Here are longitudinal speed of sound, mean nearest-neighbour distance, transverse speed of sound and bulk modulus for 11 crystals that contain fluorine. All values come from LDA calculations run in VASP.

```
crystal	structure	longitudinal speed of sound (km/s)	mean nearest-neighbour distance (Å)	transverse speed of sound (km/s)	bulk modulus (GPa)
Ba2ScGaO4F2	I4/mmm	6.4	2.15	3.596	145.75
AgBiF4	R-3m	4.0	2.32	1.822	84.10
RbAgF3	cubic perovskite	4.6	2.30	2.044	83.54
CaClF	P4/nmm	6.0	2.49	3.298	70.95
PbClF	P4/nmm	3.6	2.67	1.770	67.84
SrClF	P4/nmm	5.0	2.63	2.680	64.40
BaCaCl2F2	P4mm	4.8	2.59	2.503	62.87
LiBiF4	R-3m	3.7	2.15	1.820	58.24
BaClF	P4/nmm	4.2	2.78	2.147	55.81
KF	rock salt	5.1	2.58	2.755	44.52
BaLiTeF	P4/nmm	3.8	2.67	2.146	43.02
```

There is a general tendency for a higher longitudinal speed of sound to come with a higher transverse speed of sound. Not every pair follows it. For AgBiF4 the longitudinal speed of sound is 4.0 km/s and for BaLiTeF it is 3.8 km/s, but the transverse speed of sound of AgBiF4 (1.822 km/s) is lower than that of BaLiTeF (2.146 km/s).

In the series CaClF 3.298 km/s, SrClF 2.680 km/s, BaClF 2.147 km/s, one element moves down its group and the transverse speed of sound decreases at every step. The transverse speed of sound runs from 1.770 km/s for PbClF up to 3.596 km/s for Ba2ScGaO4F2.